Here we collect density of states near the Fermi level and defect formation energy of 10 carbon interstitials, each value calculated with PBEsol using VASP 6.6.1.

```json
[
  {"crystal": "ScBC", "crystal structure": "P6_3/mmc", "defect": "C interstitial, cell of 25 atoms", "DOS within 0.4 eV of the Fermi level (states/eV per atom)": 0.19, "defect formation energy (eV)": 5.783},
  {"crystal": "ZrHf4N5", "crystal structure": "R-3m", "defect": "C interstitial, cell of 31 atoms", "DOS within 0.4 eV of the Fermi level (states/eV per atom)": 0.28, "defect formation energy (eV)": 4.620},
  {"crystal": "ZrHf3Ti2N6", "crystal structure": "P2/m", "defect": "C interstitial, cell of 25 atoms", "DOS within 0.4 eV of the Fermi level (states/eV per atom)": 0.32, "defect formation energy (eV)": 4.090},
  {"crystal": "Nb2CN", "crystal structure": "R-3m", "defect": "C interstitial, cell of 29 atoms", "DOS within 0.4 eV of the Fermi level (states/eV per atom)": 0.34, "defect formation energy (eV)": 4.538},
  {"crystal": "TaNbCN", "crystal structure": "P3m1", "defect": "C interstitial, cell of 37 atoms", "DOS within 0.4 eV of the Fermi level (states/eV per atom)": 0.36, "defect formation energy (eV)": 0.627},
  {"crystal": "Mg", "crystal structure": "fcc", "defect": "C interstitial, cell of 28 atoms", "DOS within 0.4 eV of the Fermi level (states/eV per atom)": 0.42, "defect formation energy (eV)": 0.875},
  {"crystal": "NbMoC2", "crystal structure": "P-3m1", "defect": "C interstitial, cell of 37 atoms", "DOS within 0.4 eV of the Fermi level (states/eV per atom)": 0.50, "defect formation energy (eV)": 1.116},
  {"crystal": "ZrTiH2", "crystal structure": "Pmmm", "defect": "C interstitial, cell of 33 atoms", "DOS within 0.4 eV of the Fermi level (states/eV per atom)": 0.53, "defect formation energy (eV)": -0.567},
  {"crystal": "CoNi2S4", "crystal structure": "spinel", "defect": "C interstitial, cell of 29 atoms", "DOS within 0.4 eV of the Fermi level (states/eV per atom)": 0.57, "defect formation energy (eV)": 3.054},
  {"crystal": "ZrTi3Mo4Si8", "crystal structure": "C2", "defect": "C interstitial, cell of 33 atoms", "DOS within 0.4 eV of the Fermi level (states/eV per atom)": 0.60, "defect formation energy (eV)": 0.980}
]
```

The defect formation energy is highest for the C interstitial in ScBC (5.783 eV) and lowest for the C interstitial in ZrTiH2 (-0.567 eV). We see a general tendency for a higher defect formation energy to go with a lower density of states near the Fermi level. Compare the C interstitial in CoNi2S4 with the C interstitial in TaNbCN: the defect formation energy of the C interstitial in CoNi2S4 is higher (3.054 eV against 0.627 eV), and still its density of states near the Fermi level is higher, at 0.57 states/eV per atom against 0.36 states/eV per atom. Defect energies refer to neutral defects, with atoms exchanged with the pure elements.